# Net spin moment per atom, formation energy and band gap on the k-point mesh of crystals of four elements

The following table gives the net spin moment per atom, formation energy and band gap on the k-point mesh for 9 crystals of four elements. The values are results of PBE+U calculations run in VASP. Zero stands for any gap under 0.1 eV. The mean atomic mass is obtained from the formula of each compound and is therefore not an outcome of the calculations.

```
crystal,structure,mean atomic mass (u),net moment per atom (μB),formation energy (eV/atom),gap on the k-point mesh (eV)
MnNiPt2O6,Pbam,59.98,0.00,-1.15,0.00
Na2Mn2Ga2O7,P-3m1,31.33,0.61,-1.70,0.00
FeSeO3F,P2_1/c,33.64,0.00,-1.71,2.73
Cr8Fe3CoO16,P-4m2,32.09,0.32,-2.16,2.19
VNi2P2O9,I4cm,26.73,0.21,-2.29,2.99
VZnTl2F7,Ima2,59.82,0.18,-2.65,2.33
YV2BiO8,I-4m2,43.98,0.00,-2.68,2.96
Ca6Cr3RhO12,R-3,31.43,0.14,-2.73,1.91
Ba3NaVO6,R-3c,52.90,0.00,-2.77,2.15
```

As a rule, though not without exceptions, a larger net spin moment per atom is accompanied by a lower mean atomic mass. Against this tendency, VZnTl2F7 has a larger net spin moment per atom than FeSeO3F (0.18 μB and 0.00 μB) but a higher mean atomic mass (59.82 u and 33.64 u).

These calculations do not establish that each of the crystals can be prepared, and some have so far been described only on paper.